Band gap, formation energy and minimum optical phonon frequency of crystals of three elements: calculated values

The values in the table are the band gap, formation energy and minimum optical phonon frequency of 8 crystals of three elements, each calculated with PBEsol in VASP 6.6.1.

\begin{tabular}{lrrrr}
\hline
crystal & structure & band gap (eV) & formation energy (eV/atom) & min. optical phonon at Γ (cm⁻¹) \\
\hline
Ti3InGe & Pm-3m & 0.0 & 0.1323 & -104.76 \\
NbWSe4 & Cmmm & 0.0 & -0.3820 & -34.45 \\
ZrSnC2 & P-4m2 & 0.3 & 0.3667 & 134.41 \\
Cd4Te3S & Pmm2 & 0.4 & -0.4168 & 33.17 \\
Sn2SeS3 & R-3m & 0.6 & -0.4240 & 52.89 \\
In2BrCl & R-3m & 0.9 & -0.7120 & 43.02 \\
AlInS3 & R3c & 1.6 & -0.8145 & 85.29 \\
InBO3 & R-3c & 2.9 & -2.1338 & 149.53 \\
\hline
\end{tabular}

Among these crystals, InBO3 had the highest minimum optical phonon frequency, at 149.53 cm⁻¹, and Ti3InGe the lowest, at −104.76 cm⁻¹. Where the minimum optical phonon frequency was higher, the band gap was usually larger too. A counterexample came from ZrSnC2 and In2BrCl: with 134.41 cm⁻¹ the minimum optical phonon frequency of ZrSnC2 was higher than the 43.02 cm⁻¹ of In2BrCl, but its band gap of 0.3 eV was smaller than 0.9 eV. In the table of phonon frequencies, a negative value stood for an imaginary frequency, which meant that the structure was not stable in this form.